### Crystals that contain barium: volume per atom, density and band gap

We calculated volume per atom, density and band gap for 7 crystals that contain barium with PBEsol, running SIESTA. The values follow. Unlike the other columns, mean atomic mass is taken from the formula, not calculated.

| crystal | volume per atom (Å³) | mean atomic mass (u) | density (g/cm³) | band gap (eV) |
|---|---|---|---|---|
| Ba2YCu3O7 (Pmmm) | 13.069 | 51.2 | 6.511 | 0.0 |
| Ba2ZrO4 (I4/mmm) | 16.691 | 61.4 | 6.110 | 3.0 |
| BaLaAl2Ge2 (Pmm2) | 25.055 | 79.2 | 5.252 | 0.0 |
| Ba2ZrS4 (I4/mmm) | 27.265 | 70.6 | 4.299 | 0.4 |
| BaSi (Cmcm) | 30.330 | 82.7 | 4.528 | 0.0 |
| Ba4Te3Se (Pm-3m) | 40.331 | 126.4 | 5.204 | 1.9 |
| Ba2Si (antifluorite) | 40.685 | 100.9 | 4.119 | 0.3 |

Band gap and volume per atom show no clear relation in this table.